Calculated change in volume per atom, maximum atomic spin moment and distance to the site's neighbours for point defects in crystals that contain chlorine

The table lists change in volume per atom, maximum atomic spin moment and distance to the site's neighbours for 7 point defects in crystals that contain chlorine, calculated with PBEsol in VASP.

| crystal | crystal structure | defect | change in volume (%) | max. spin moment of an atom (μB) | mean distance to neighbours (Å) |
|---|---|---|---|---|---|
| Mg4AsBr3Cl2 | P-62m | S-doped, cell of 30 atoms | 0.15 | 0.3 | 2.4052 |
| Na3ClO | Pm-3m | 12.5% P | 8.17 | 0.3 | 2.5163 |
| NaCl | Immm | Te-doped, +0.75% biaxial strain in the (110) plane, cell of 32 atoms | 2.85 | 0.4 | 3.0100 |
| CrH12IN4Cl2 | C2/m | Br-doped, cell of 40 atoms | 0.87 | 2.9 | 2.3656 |
| Sr3Fe2Cl2O5 | I4/mmm | 25% Te | 5.88 | 3.0 | 3.1715 |
| Cs2ReCl6 | Fm-3m | S-doped, cell of 36 atoms | -0.47 | 2.3 | 2.1665 |
| KZn2BCl2O3 | R32 | S-doped, cell of 36 atoms | 0.25 | 0.5 | 2.2092 |

The maximum atomic spin moment and the distance to the site's neighbours vary largely independently of one another across the table.